## Films that contain cobalt: work function and density of states near the Fermi level

Calculations with PBE, run in GPAW, supplied the work function and density of states near the Fermi level of the 11 films that contain cobalt collected in the table below.

| crystal | crystal structure | film | work function (eV) | DOS within 0.2 eV of the Fermi level (states/eV per atom) |
|---|---|---|---|---|
| CoNiSiGe(010) | P2_1/m | 6.5 Å | 4.6 | 0.658 |
| Al2CoRh(110) | P4/mmm | 4.2 Å | 4.7 | 0.965 |
| MnCoPd2(110) | Pmmm | 4.4 Å | 4.7 | 1.016 |
| SrCo2As2(101) | I4/mmm | 7.4 Å | 4.0 | 0.571 |
| HfCo(110) | CsCl type | 13.4 Å | 4.0 | 0.679 |
| Co3Ir(0001) | P6_3/mmc | 4.1 Å | 5.1 | 1.014 |
| CoReP(010) | Pnma | 5.7 Å | 5.1 | 1.145 |
| CoNiMo2(110) | Pmmm | 8.6 Å | 4.9 | 1.026 |
| TaCo2Ag(110) | Heusler | 6.4 Å | 4.7 | 0.926 |
| CoTe2(110) | Pa-3 | 8.9 Å | 4.7 | 0.704 |
| Co2NiIr(100) | – | 10 Å, Co at the surface | 4.7 | 1.278 |

The density of states near the Fermi level spans a range from 0.571 states/eV per atom for SrCo2As2(101) up to 1.278 states/eV per atom for Co2NiIr(100). There is a general trend linking the two properties. Crystals whose density of states near the Fermi level is higher mostly have a work function that is larger too. The comparison between Co2NiIr(100) and Co3Ir(0001) breaks the pattern. The density of states near the Fermi level is 1.278 states/eV per atom for Co2NiIr(100) and 1.014 states/eV per atom for Co3Ir(0001), but the work function of Co2NiIr(100), 4.7 eV, is smaller than the 5.1 eV found for Co3Ir(0001).